Calculations with SevenNet-0+D3(BJ) in SevenNet were carried out for 18 crystals that contain barium, and the resulting transverse speed of sound, mean nearest-neighbour distance, Poisson's ratio and shear modulus are collected below.

| crystal | transverse speed of sound (km/s) | mean nearest-neighbour distance (Å) | Poisson's ratio | shear modulus (GPa) |
|---|---|---|---|---|
| Ba2TiPbO6 (Fm-3m) | 3.20 | 2.193 | 0.2431 | 74.06 |
| BaSnO3 (cubic perovskite) | 3.47 | 2.253 | 0.2467 | 84.59 |
| BaSrHf2O6 (Cmmm) | 3.54 | 2.219 | 0.2533 | 99.04 |
| BaSrTiSnO6 (F-43m) | 3.91 | 2.160 | 0.2552 | 93.58 |
| Ba2ScNbO6 (Fm-3m) | 3.78 | 2.212 | 0.2554 | 85.14 |
| BaSrHfTiO6 (Pmmm) | 3.81 | 2.170 | 0.2580 | 98.59 |
| BaLiF3 (cubic perovskite) | 2.74 | 2.176 | 0.2604 | 38.51 |
| Ba2TaAlO6 (Fm-3m) | 3.43 | 2.156 | 0.2679 | 88.02 |
| BaSrZrTiO6 (F-43m) | 3.95 | 2.171 | 0.2739 | 87.82 |
| Ba2Hf2S3O3 (Fmmm) | 3.02 | 2.419 | 0.2812 | 60.87 |
| BaHfSO2 (P4/mmm) | 3.25 | 2.367 | 0.2846 | 74.59 |
| Ba2Hf2S5O (I4/mmm) | 2.63 | 2.532 | 0.2884 | 40.88 |
| BaLiCl3 (cubic perovskite) | 2.28 | 2.632 | 0.2947 | 18.77 |
| BaHfS3 (cubic perovskite) | 2.49 | 2.688 | 0.3001 | 34.52 |
| BaSrF4 (Imma) | 2.35 | 2.570 | 0.3180 | 24.82 |
| Ba2TaAsO6 (Fm-3m) | 2.94 | 2.209 | 0.3263 | 62.22 |
| BaSrF4 (Fd-3m) | 2.30 | 2.582 | 0.3274 | 23.70 |
| BaSrCa2F8 (P2/m) | 2.61 | 2.413 | 0.3295 | 27.08 |

The largest mean nearest-neighbour distance in the table is found for BaHfS3 (2.688 Å), the smallest for Ba2TaAlO6 (2.156 Å). On the whole, the transverse speed of sound is lower where the mean nearest-neighbour distance is larger, although the tendency is not strict. The tendency does not hold for BaSnO3 compared with BaLiF3. With mean nearest-neighbour distance values of 2.253 Å and 2.176 Å, their transverse speeds of sound are 3.47 km/s and 2.74 km/s, so the transverse speed of sound of BaSnO3 is higher. A further exception is found for BaSrHf2O6 and Ba2TiPbO6: BaSrHf2O6 has the larger mean nearest-neighbour distance (2.219 Å against 2.193 Å), yet its transverse speed of sound is higher (3.54 km/s against 3.20 km/s).

It should be kept in mind that some of these crystals are known only from calculations. Whether all of them can be made is not shown here.